The table below lists the calculated mean nearest-neighbour distance and band gap of 8 crystals that contain potassium, obtained with PBEsol+D3 in SIESTA.

```
crystal                   mean nearest-neighbour distance (Å)  band gap (eV)
KO (P-62m)                                               2.07           2.24
K3AuO (Pm-3m)                                            2.78           0.37
K2AgSbCl6 (Fm-3m)                                        2.79           1.03
KCdF3 (cubic perovskite)                                 2.37           3.04
K2Li2I2O (I4/mmm)                                        2.30           2.83
KHS (P2_1/m)                                             1.88           3.30
CsKNa2Se2 (P-4m2)                                        3.21           1.60
Cs3KNa4Se4 (P-43m)                                       3.25           1.60
```

As a rule, though not without exceptions, a larger mean nearest-neighbour distance goes with a smaller band gap in this table. Cs3KNa4Se4 runs against this trend. Its mean nearest-neighbour distance is larger than that of K3AuO (3.25 Å against 2.78 Å), yet its band gap is larger (1.60 eV against 0.37 eV). At the top of the range stands KHS, with a band gap of 3.30 eV. At the bottom stands K3AuO, with 0.37 eV.

Compared with measurement, band gaps from PBEsol+D3 are usually too small.